Listed below are 8 point defects in crystals that contain indium. Their maximum atomic spin moment and gap between filled and empty levels were calculated in GPAW with PBE0@PBE. Before these calculations, all structures were relaxed with PBEsol.

| crystal | crystal structure | defect | max. spin moment of an atom (μB) | gap between filled and empty levels (eV) |
|---|---|---|---|---|
| InAlN2 | P3m1 | N interstitial, cell of 37 atoms | 0.15 | 2.3 |
| Al2GaInN4 | P-42m | In vacancy, cell of 31 atoms | 0.23 | 1.6 |
| YAl2InN4 | P-42m | 6.25% C | 0.23 | 2.9 |
| In2PO5 | P-1 | As-doped, cell of 32 atoms | 0.25 | 1.5 |
| AlInO3 | R32 | 16.7% N | 0.26 | 2.1 |
| GaInO3 | R32 | 16.7% N | 0.26 | 2.1 |
| Al2GaInO6 | R3 | 16.7% N | 0.26 | 2.4 |
| BaInBO3F2 | P-62c | In vacancy, cell of 47 atoms | 0.37 | 2.4 |

The In vacancy in BaInBO3F2 has the largest maximum atomic spin moment (0.37 μB), and the N interstitial in InAlN2 has the smallest maximum atomic spin moment (0.15 μB). In this table, maximum atomic spin moment does not follow gap between filled and empty levels in any clear way. 5 crystals contain oxygen. Their mean maximum atomic spin moment is 0.28 μB, that of the others 0.20 μB.